Calculations with PET-MAD-S 1.6, carried out in UPET, provided the mean nearest-neighbour distances of the 13 crystals that contain titanium given in the table. Mean atomic masses were obtained from the chemical formulas rather than from the calculations.

| crystal | structure | mean atomic mass (u) | mean nearest-neighbour distance (Å) |
|---|---|---|---|
| Li2TiN2 | P-3m1 | 17.95 | 2.00 |
| ZrTiO4 | Pmma | 33.85 | 1.98 |
| HfTiSi2O8 | Pm | 34.21 | 1.84 |
| TiNiSi2 | P4/mmm | 40.68 | 2.58 |
| ZrTiSi4 | P2/c | 41.91 | 2.56 |
| BaTiO3 | P6_3/mmc | 46.64 | 2.14 |
| Ba2ZrTiO6 | Pmm2 | 50.97 | 2.14 |
| TiSe2 | P4_2/nmc | 68.60 | 2.51 |
| Hf2TiN3 | I4/mmm | 74.48 | 2.18 |
| Hf2TiN2 | P2/m | 86.57 | 2.19 |
| Ba2HfTiSe6 | Pmm2 | 97.48 | 2.72 |
| TiTa | P-6m2 | 114.41 | 2.90 |
| TiW2 | C2/m | 138.52 | 2.72 |

With 2.90 Å, TiTa has the largest mean nearest-neighbour distance of all crystals in the table, whereas the mean nearest-neighbour distance of HfTiSi2O8 is smallest, at 1.84 Å. In general, a larger mean nearest-neighbour distance is accompanied by a higher mean atomic mass. One deviation from the trend is found when TiNiSi2 is compared with Hf2TiN3: with a larger mean nearest-neighbour distance (2.58 Å against 2.18 Å), TiNiSi2 nevertheless has a mean atomic mass that is lower (40.68 u against 74.48 u).